### Reading a table of maximum atomic spin moment and layer spacing for sheets that contain oxygen

Here we look at 11 sheets that contain oxygen. For each one, the maximum atomic spin moment and layer spacing were computed with PBE+D3(BJ), using VASP, and the results are collected in the table.

| crystal | form | max. spin moment of an atom (μB) | layer spacing (Å) |
|---|---|---|---|
| VBrO | 2 layers | 1.9 | 8.3481 |
| MnC2O6 | 2 layers | 2.9 | 4.8967 |
| Mn2CrO6 | 2 layers | 2.8 | 4.6511 |
| CoSO | 2 layers | 0.1 | 4.5735 |
| CuH2SO5 | 2 layers | 0.6 | 5.0697 |
| V2BrClO2 | 2 layers | 1.9 | 8.1178 |
| VBrClO | 3 layers | 1.1 | 6.1665 |
| V2CO2 | 2 layers | 0.4 | 6.3161 |
| V2WMoO10 | 2 layers | 0.9 | 4.4942 |
| CoO2 | parallel, O over Co | 0.7 | 4.4968 |
| CrCo3O8 | 2 layers | 1.4 | 4.5249 |

Start by finding the ends of the range. MnC2O6 has the largest maximum atomic spin moment in the table, 2.9 μB, and CoSO has the smallest maximum atomic spin moment, 0.1 μB. If you look for a link between maximum atomic spin moment and layer spacing here, you will not find a clear one.